For 11 crystals of two elements I calculated the density of states near the Fermi level and Fermi velocity with revPBE in GPAW 26.7.0. The results are in the table that follows. All structures used here had already been relaxed with PBE. Mean atomic masses are taken from the formulas, not from the calculations.

| crystal | structure | mean atomic mass (u) | DOS within 0.2 eV of the Fermi level (states/eV per atom) | mean Fermi velocity (×10⁵ m/s) |
|---|---|---|---|---|
| LaHg2 | P6/mmm | 180.0 | 0.763 | 5.074 |
| VSi | Amm2 | 39.5 | 0.562 | 4.337 |
| Co2Cu | P4/mmm | 60.5 | 1.419 | 2.408 |
| TiRu | CsCl type | 74.5 | 0.259 | 7.002 |
| Nb2Cu | P4/mmm | 83.1 | 0.716 | 4.365 |
| SnP | rock salt | 74.8 | 0.331 | 13.467 |
| FeO | rock salt | 35.9 | 0.675 | 3.056 |
| TiSi | Cmmm | 38.0 | 0.594 | 4.322 |
| TiH | P4_2/mmc | 24.4 | 0.571 | 2.479 |
| NiGe | zinc blende | 65.7 | 0.544 | 7.624 |
| Ag3Pt | P2/m | 129.7 | 0.340 | 8.173 |

Crystals with a higher mean atomic mass tend to have a higher Fermi velocity as well, though not in every case. An example against the trend: LaHg2 has a higher mean atomic mass than SnP, 180.0 u compared with 74.8 u, and still a lower Fermi velocity, 5.074 ×10⁵ m/s compared with 13.467 ×10⁵ m/s.

Nb2Cu and NiGe are a second exception: Nb2Cu has the higher mean atomic mass (83.1 u against 65.7 u), yet its Fermi velocity of 4.365 ×10⁵ m/s is lower than the 7.624 ×10⁵ m/s of NiGe. I compared TiRu and SnP: the mean atomic mass is 74.5 u for TiRu and 74.8 u for SnP, nearly equal, while the Fermi velocity is 7.002 ×10⁵ m/s for TiRu and 13.467 ×10⁵ m/s for SnP.